## The calculated change in volume per atom, maximum gap near the Fermi level and distance to the site's neighbours of a set of point defects in crystals that contain sulfur

What follows is a set of 14 point defects in crystals that contain sulfur, with the change in volume per atom, maximum gap near the Fermi level and distance to the site's neighbours of each worked out by calculation with PBEsol in the unnamed code.

| crystal | crystal structure | defect | change in volume (%) | max. gap near the Fermi level (eV) | mean distance to neighbours (Å) |
|---|---|---|---|---|---|
| BeS | zinc blende | 6.25% Br | 1.4 | 2.501 | 2.379 |
| BeAg2SiS4 | I-4 | In-doped, cell of 40 atoms | 2.1 | 1.933 | 2.441 |
| SrSO3 | P2_1/m | V-doped, cell of 30 atoms | 1.7 | 1.736 | 1.705 |
| CdSbS2Br | C2/m | Bi-doped, cell of 30 atoms | 3.1 | 1.387 | 2.831 |
| Cu2SiS3 | Cmc2_1 | Ag-doped, cell of 36 atoms | 1.6 | 1.216 | 2.451 |
| Ag3AsS4 | Pmn2_1 | Bi-doped, cell of 32 atoms | 2.6 | 0.905 | 2.514 |
| MgCd5S6 | P3m1 | As-doped, cell of 36 atoms | 0.6 | 0.890 | 2.571 |
| SnS2 | Fd-3m | 25% Mg | −2.1 | 0.840 | 2.599 |
| AlGaCu2S4 | I-42m | 10% Zn | 1.6 | 0.785 | 2.318 |
| Sc2S3 | Fddd | Se-doped, cell of 40 atoms | 0.5 | 0.778 | 2.655 |
| ZnS | P6_3mc | Co-doped, cell of 32 atoms | −0.7 | 0.654 | 2.258 |
| Zn2Cd5Se6S | R3m | 6.67% Li | −1.2 | 0.640 | 2.482 |
| CsAg3S2 | C2/m | 12.5% Cl | 1.1 | 0.395 | 2.922 |
| CuInS2 | I-42d | Hf-doped, cell of 32 atoms | 0.4 | 0.227 | 2.419 |

For distance to the site's neighbours, CsAg3S2 with 12.5% Cl sits at the upper end of the table with 2.922 Å and V-doped SrSO3 at the lower end with 1.705 Å. The distance to the site's neighbours and the maximum gap near the Fermi level show no clear relation to each other here. A similar distance to the site's neighbours need not mean a similar maximum gap near the Fermi level. In-doped BeAg2SiS4 and Zn2Cd5Se6S with 6.67% Li are all but level on distance to the site's neighbours, at 2.441 Å and 2.482 Å, but their maximum gap near the Fermi level comes to 1.933 eV and 0.640 eV respectively.